# Maximum shift of a host atom and maximum gap near the Fermi level of lithium interstitials

This data set lists the maximum shift of a host atom and maximum gap near the Fermi level of 12 lithium interstitials, all calculated with GFN1-xTB in tblite 0.8.0.

```
crystal    crystal structure                                                                       defect  max. shift of a host atom (Å)  max. gap near the Fermi level (eV)
Si10GeSn                  Cm                                            Li interstitial, cell of 25 atoms                           0.06                                 0.2
W2Mo2Se7S                 Cm                                            Li interstitial, cell of 25 atoms                           0.36                                 0.2
SiC                    I-4m2     Li interstitial, +1% biaxial strain in the (001) plane, cell of 33 atoms                           0.09                                 1.8
WSe2                P6_3/mmc  Li interstitial, −4.5% biaxial strain in the (0001) plane, cell of 25 atoms                           0.94                                 0.6
BP               zinc blende                                            Li interstitial, cell of 55 atoms                           0.07                                 2.1
Si4Ge5Sn                  Cm                                            Li interstitial, cell of 31 atoms                           0.08                                 0.3
MoSeS                  P-6m2                                            Li interstitial, cell of 37 atoms                           1.48                                 0.7
Si3Ge                   P3m1                                            Li interstitial, cell of 37 atoms                           0.06                                 0.3
MoSe2               P6_3/mmc                                            Li interstitial, cell of 25 atoms                           1.06                                 0.6
BN                      Fmm2                                            Li interstitial, cell of 25 atoms                           0.16                                 3.8
MoS2                P6_3/mmc                                            Li interstitial, cell of 25 atoms                           0.98                                 0.9
WS2                 P6_3/mmc                                            Li interstitial, cell of 25 atoms                           0.95                                 1.2
```

Knowing the maximum gap near the Fermi level of a crystal in this set does not tell you much about its maximum shift of a host atom. For the 3 crystals in the table that contain germanium, the maximum gap near the Fermi level averages 0.3 eV, while the remaining crystals average 1.3 eV.